## Calculated mean nearest-neighbour distance and density of crystals that contain boron

The following table gives mean nearest-neighbour distance and density for 9 crystals that contain boron. These are calculated values, obtained with VASP at the PBE level. The mean atomic mass column comes from the formula alone and involves no calculation.

\begin{tabular}{lrrrr}
\hline
crystal & structure & mean nearest-neighbour distance (Å) & mean atomic mass (u) & density (g/cm³) \\
\hline
ZnPdIr2B2 & Cc & 2.189 & 96.3 & 12.71 \\
CoW2B2 & Immm & 2.103 & 89.6 & 14.39 \\
GaB3Sb4 & Pmm2 & 2.344 & 73.6 & 5.85 \\
PbB2C2 & I4/mcm & 1.828 & 50.6 & 6.71 \\
Al3BAs4 & P3m1 & 2.335 & 48.9 & 3.83 \\
AgBS2 & I-42d & 2.107 & 45.7 & 4.65 \\
BaCuB2O5 & C2 & 1.587 & 33.6 & 4.08 \\
AlIn2B5N8 & P3m1 & 1.650 & 26.4 & 5.03 \\
AlB5N6 & R3 & 1.598 & 13.8 & 3.42 \\
\hline
\end{tabular}

On the whole, crystals with a larger mean nearest-neighbour distance also have a higher mean atomic mass. This does not hold for every pair. Al3BAs4 has the larger mean nearest-neighbour distance (2.335 Å against 2.103 Å for CoW2B2), yet its mean atomic mass is lower: 48.9 u against 89.6 u. Although the mean nearest-neighbour distance of CoW2B2 (2.103 Å) is close to that of AgBS2 (2.107 Å), their mean atomic masses differ markedly: 89.6 u against 45.7 u.